Calculations with MACE-MPA-0 in MACE gave the substitution energy, distance to the site's neighbours and change in volume per atom of 10 bismuth-doped crystals, which are collected in this table.

```
crystal     crystal structure                      defect  substitution energy (eV)  mean distance to neighbours (Å)  change in volume (%)
Ti2NbN3                I4/mmm  Bi-doped, cell of 30 atoms                     6.856                            2.320                   4.3
MgSiO3                    R-3  Bi-doped, cell of 40 atoms                     6.900                            2.320                   5.0
KMgScN2                 P-4m2  Bi-doped, cell of 40 atoms                     2.639                            2.323                   7.8
Ti3NbCN3                  R3m  Bi-doped, cell of 32 atoms                     8.419                            2.332                   4.8
ZrHfTi2N4                C2/m  Bi-doped, cell of 32 atoms                     7.920                            2.378                   4.6
Ga2CuAsSe2              I-4m2  Bi-doped, cell of 30 atoms                     1.666                            2.689                   2.2
HgS                    P3_221  Bi-doped, cell of 24 atoms                     0.789                            2.746                   1.7
Co3Sn2S2                 R-3m  Bi-doped, cell of 28 atoms                     0.544                            2.777                   1.1
Cd4Se3S                  P3m1  Bi-doped, cell of 32 atoms                     2.022                            2.821                   1.6
Sn2TeS3                  R-3m  Bi-doped, cell of 24 atoms                     0.827                            3.043                   0.1
```

- Where the substitution energy was higher, the change in volume per atom was usually larger too.
- The tendency did not hold for Bi-doped ZrHfTi2N4 and Bi-doped KMgScN2. Bi-doped ZrHfTi2N4 had a substitution energy of 7.920 eV and a change in volume per atom of 4.6 %, while Bi-doped KMgScN2 had 2.639 eV and 7.8 %, so the higher substitution energy came with the smaller change in volume per atom.
- The substitution energy ranged from 0.544 eV for Bi-doped Co3Sn2S2 to 8.419 eV for Bi-doped Ti3NbCN3.
- Averaged over the 3 crystals that contain titanium, the substitution energy was 7.732 eV. For the rest it was 2.198 eV.